# Calculated volumes per atom for crystals that contain gold

Using LAMMPS, the volumes per atom of the 14 crystals that contain gold collected in this table were computed with EAM. The column of mean atomic masses is derived from the formulas rather than computed.

```json
[
  {"crystal": "AlCu2Au (Heusler)", "volume per atom (Å³)": 14.2, "mean atomic mass (u)": 88},
  {"crystal": "Cu3Au (P-6m2)", "volume per atom (Å³)": 13.5, "mean atomic mass (u)": 97},
  {"crystal": "CoCuAu (P3m1)", "volume per atom (Å³)": 13.6, "mean atomic mass (u)": 106},
  {"crystal": "Fe2Co3Au3 (Pmmm)", "volume per atom (Å³)": 13.4, "mean atomic mass (u)": 110},
  {"crystal": "Fe3NiAu4 (P2/m)", "volume per atom (Å³)": 14.1, "mean atomic mass (u)": 127},
  {"crystal": "AgAuPd2 (Pmm2)", "volume per atom (Å³)": 15.8, "mean atomic mass (u)": 129},
  {"crystal": "AuPd3Pt (Pmmn)", "volume per atom (Å³)": 15.2, "mean atomic mass (u)": 142},
  {"crystal": "Mg3Au8Pd (P-4m2)", "volume per atom (Å³)": 18.3, "mean atomic mass (u)": 146},
  {"crystal": "AuPd (P-3m1)", "volume per atom (Å³)": 16.1, "mean atomic mass (u)": 152},
  {"crystal": "AgAu2Pd (P-6m2)", "volume per atom (Å³)": 16.4, "mean atomic mass (u)": 152},
  {"crystal": "MgAu3 (Cu3Au type)", "volume per atom (Å³)": 17.6, "mean atomic mass (u)": 154},
  {"crystal": "Au6Pt6W3Mo (I4mm)", "volume per atom (Å³)": 16.7, "mean atomic mass (u)": 187},
  {"crystal": "AuPt4 (R-3m)", "volume per atom (Å³)": 15.5, "mean atomic mass (u)": 195},
  {"crystal": "AuPt3 (C2/c)", "volume per atom (Å³)": 16.2, "mean atomic mass (u)": 196}
]
```

There is a general tendency for the volume per atom to be larger where the mean atomic mass is higher. An exception is AuPt4: its mean atomic mass (195 u) is higher than that of Mg3Au8Pd (146 u), yet its volume per atom, 15.5 Å³, is smaller than that of Mg3Au8Pd (18.3 Å³). Another exception concerns Fe2Co3Au3 and AlCu2Au: Fe2Co3Au3 has the higher mean atomic mass of the two (110 u versus 88 u), yet its volume per atom (13.4 Å³) is smaller than that of AlCu2Au (14.2 Å³). At the upper end of the range of volume per atom lies Mg3Au8Pd with 18.3 Å³, and at the lower end Fe2Co3Au3 with 13.4 Å³.